**Density and volume per atom for a set of crystals that contain phosphorus**

This table collects calculated density and volume per atom for 11 crystals that contain phosphorus. The calculations were carried out in SIESTA with vdW-DF-cx. Unlike the other columns, the mean atomic mass comes straight from the formula rather than from the calculations.

```
crystal,structure,mean atomic mass (u),density (g/cm³),volume per atom (Å³)
BaPbPI,Pmm2,125.60,4.49,46.5
Ba3PN,Pm-3m,91.39,5.03,30.2
Ga2In2SbP3,Amm2,72.97,4.75,25.5
InP,wurtzite,72.90,4.62,26.2
GaAsP2Se6,R3,68.04,4.53,25.0
Cd2Ge2AsP3,C2,67.24,4.77,23.4
Al2In2SbP3,Amm2,62.29,4.07,25.4
LiYAgP2,Pmmm,53.13,5.12,17.2
MgGeP2,Pna2_1,39.72,2.89,22.8
Li2CuP,Heusler,27.10,3.61,12.5
AlBP2,P-6m2,24.93,1.79,23.2
```

There is a general tendency for the mean atomic mass to be higher where the volume per atom is larger. AlBP2 goes against this. Its volume per atom is larger than that of LiYAgP2 (23.2 Å³ against 17.2 Å³), yet its mean atomic mass is lower (24.93 u against 53.13 u). BaPbPI comes out with the largest volume per atom in the table, 46.5 Å³, whilst Li2CuP has the smallest volume per atom, 12.5 Å³. Cd2Ge2AsP3 (volume per atom 23.4 Å³) and AlBP2 (volume per atom 23.2 Å³) are nearly identical in volume per atom but not in mean atomic mass, which is 67.24 u and 24.93 u respectively.